Listed: minimum direct gap, density and lattice parameter a of 6 crystals of space group Pm-3m, computed with PBE+D3 in SIESTA 5.4.2. No calculation was needed for the mean atomic mass, which follows directly from the formula.

| crystal | minimum direct gap (eV) | density (g/cm³) | a (Å) | mean atomic mass (u) |
|---|---|---|---|---|
| Ca3SbN | 0.368 | 3.799 | 4.819 | 51.20 |
| Mg3CdF8 | 4.793 | 4.129 | 5.138 | 28.11 |
| Zn3CdF8 | 3.377 | 5.556 | 5.163 | 38.38 |
| Ca3CdF8 | 5.168 | 3.865 | 5.487 | 32.05 |
| Sr3CdF8 | 4.945 | 4.620 | 5.744 | 43.94 |
| Ba3CdF8 | 4.816 | 5.120 | 6.031 | 56.37 |

At 6.031 Å, the lattice parameter a of Ba3CdF8 is the largest in the table. The smallest is that of Ca3SbN, at 4.819 Å. Where the lattice parameter a is larger, the minimum direct gap is usually larger as well. The trend is not followed by Ba3CdF8 and Ca3CdF8. The lattice parameter a of Ba3CdF8 is larger (6.031 Å, against 5.487 Å for Ca3CdF8), while the minimum direct gap of Ba3CdF8, at 4.816 eV, is smaller than the 5.168 eV of Ca3CdF8. A steady rise in lattice parameter a is seen as one element moves down its group: Mg3CdF8 5.138 Å, Ca3CdF8 5.487 Å, Sr3CdF8 5.744 Å, Ba3CdF8 6.031 Å.